Calculations with PBE+D3, performed in CP2K 2026.2, provide the volume per atom and density of states near the Fermi level of the 6 crystals with the bcc structure tabulated below.

| crystal | volume per atom (Å³) | DOS within 0.2 eV of the Fermi level (states/eV per atom) |
|---|---|---|
| Ga | 18.8 | 0.407 |
| Mg | 23.0 | 0.371 |
| In | 27.1 | 0.479 |
| Sb | 27.1 | 0.616 |
| La | 36.8 | 2.654 |
| Ca | 44.2 | 1.540 |

The density of states near the Fermi level and the volume per atom show a broad tendency to go together. Crystals with a higher density of states near the Fermi level mostly also have a larger volume per atom. A counterexample is provided by Ga and Mg. The former has the higher density of states near the Fermi level, 0.407 states/eV per atom as opposed to 0.371 states/eV per atom, but the smaller volume per atom, 18.8 Å³ as opposed to 23.0 Å³. The crystals La and Mg mark the two ends of the range in density of states near the Fermi level, with 2.654 states/eV per atom and 0.371 states/eV per atom, respectively.